Calculations with HSE06 in the unnamed code give the surface energy and minimum direct gap shown here. The set holds 20 films that contain oxygen.

| crystal | crystal structure | film | surface energy (J/m²) | minimum direct gap (eV) |
|---|---|---|---|---|
| SrTa2O6(11-20) | P-31m | 5.3 Å | 0.74 | 6.07 |
| HfO2(100) | P2_1/c | 15.1 Å | 1.82 | 5.34 |
| ScZrTaO6(100) | P4_2nm | 7.2 Å | 1.20 | 5.16 |
| ZnSiO3(11-20) | R-3 | 7.1 Å | 1.12 | 4.70 |
| TiZnO3(10-11) | R-3 | 16.7 Å | 1.12 | 4.69 |
| BiVO4(100) | I4_1/amd | 7.3 Å | 0.26 | 4.47 |
| TiO2(101) | I4_1/amd | 14.0 Å | 0.58 | 4.46 |
| Ti3Pb2O8(110) | C2/m | 5.3 Å | 0.65 | 4.33 |
| Bi2SeO6(110) | Ccce | 8.0 Å | 0.15 | 4.03 |
| CaSnO3(10-11) | R-3 | 4.5 Å | 1.00 | 3.95 |
| Ba2ZrO4(100) | I4/mmm | 4.2 Å | 0.70 | 3.86 |
| Sr2TiO4(100) | I4/mmm | 9.7 Å | 1.07 | 3.72 |
| InBiO3(11-20) | R3c | 11.7 Å | 0.96 | 3.70 |
| Pb3O4(100) | Pbam | 6.8 Å | 0.23 | 2.97 |
| LaBiO4(001) | C2/c | 6.2 Å | 0.97 | 2.52 |
| LaBiTeO2(100) | I4mm | 4.0 Å | 0.55 | 2.28 |
| Y2ZnNiO6(11-20) | R-3 | 8.1 Å | 1.18 | 2.02 |
| Sr2ZnCu2S2O2(100) | I4/mmm | 7.9 Å | 0.80 | 1.89 |
| Ca2PtO4(100) | Pbam | 14.3 Å | 1.97 | 1.70 |
| Sr3SiO(100) | Pnma | 14.1 Å | 0.60 | 0.42 |

Of all the crystals here, SrTa2O6(11-20) has the largest minimum direct gap. Its value is 6.07 eV. The smallest minimum direct gap is that of Sr3SiO(100), 0.42 eV. Compare minimum direct gap with surface energy. No clear pattern emerges in this table.